The table below lists the elastic constant C13 and longitudinal speed of sound of 13 crystals that contain oxygen, calculated with PBE+D3(BJ) in CP2K.

```
crystal    structure  C13 (GPa)  longitudinal speed of sound (km/s)
Mg4ZnO5         I4/m         95                                 8.6
MgGeO3           R-3         72                                 7.8
Al2GaInO6         R3         99                                 7.7
BPO4             I-4         56                                 7.4
MgSnO3           R-3         72                                 6.7
ZnSnO3           R32         93                                 5.8
KBiO2           R-3m         41                                 4.4
RbBiO2          R-3m         41                                 4.1
GaPO4            I-4         26                                 4.1
CsBiO2          R-3m         39                                 3.9
Bi2SeO2       I4/mmm         43                                 3.7
RbKSn2O3        R-3m          5                                 3.6
BaHgO2          R-3m         39                                 3.2
```

The elastic constant C13 ranged from 5 GPa for RbKSn2O3 to 99 GPa for Al2GaInO6. As a tendency, a higher longitudinal speed of sound went with a higher elastic constant C13 in this table. An exception to this was found in GaPO4 compared with Bi2SeO2: 4.1 km/s against 3.7 km/s for the longitudinal speed of sound, which is higher for GaPO4, but 26 GPa against 43 GPa for the elastic constant C13, which is lower for GaPO4. The 3 crystals that contain magnesium had a mean elastic constant C13 of 80 GPa, the others one of 48 GPa.